Crystals of space group R3m: maximum zone-centre phonon frequency without LO shift and Poisson's ratio

Here we consider 10 crystals of space group R3m and report their maximum zone-centre phonon frequency without LO shift and Poisson's ratio, which were calculated at the PET-MAD-S 1.6+D3(BJ) level with UPET. The column for mean atomic mass is derived from the chemical formula rather than from the calculations.

| crystal | max. phonon at Γ, no LO shift (cm⁻¹) | Poisson's ratio | mean atomic mass (u) |
|---|---|---|---|
| Hg2TeSe | 162.86 | 0.377 | 152 |
| Cd2TeSe | 173.26 | 0.355 | 108 |
| Zn2TeSe | 214.85 | 0.294 | 84 |
| ZnCdAsBr | 266.13 | 0.419 | 83 |
| ZnCdAsI | 268.37 | 0.338 | 95 |
| AgBiPCl | 294.97 | 0.427 | 96 |
| LuAgPF | 322.27 | 0.317 | 83 |
| Zn2PBr | 372.75 | 0.279 | 60 |
| Ga5Sb2P3 | 382.53 | 0.251 | 69 |
| Al5SbAs3P | 433.11 | 0.266 | 51 |

The Poisson's ratio ranges from 0.251 for Ga5Sb2P3 to 0.427 for AgBiPCl. On the whole, the mean atomic mass is higher where the Poisson's ratio is higher, although the trend is not strict. Among the departures from this tendency is ZnCdAsBr. Its Poisson's ratio of 0.419 exceeds the 0.338 of ZnCdAsI, whereas its mean atomic mass (83 u) is lower than the 95 u found for ZnCdAsI. Another exception is found in AgBiPCl and Hg2TeSe. Here AgBiPCl has the higher Poisson's ratio, 0.427 against 0.377 for Hg2TeSe, while its mean atomic mass of 96 u is lower than that of Hg2TeSe, which is 152 u. The mean Poisson's ratio is 0.371 among the 3 crystals that contain cadmium and 0.316 among the remaining ones.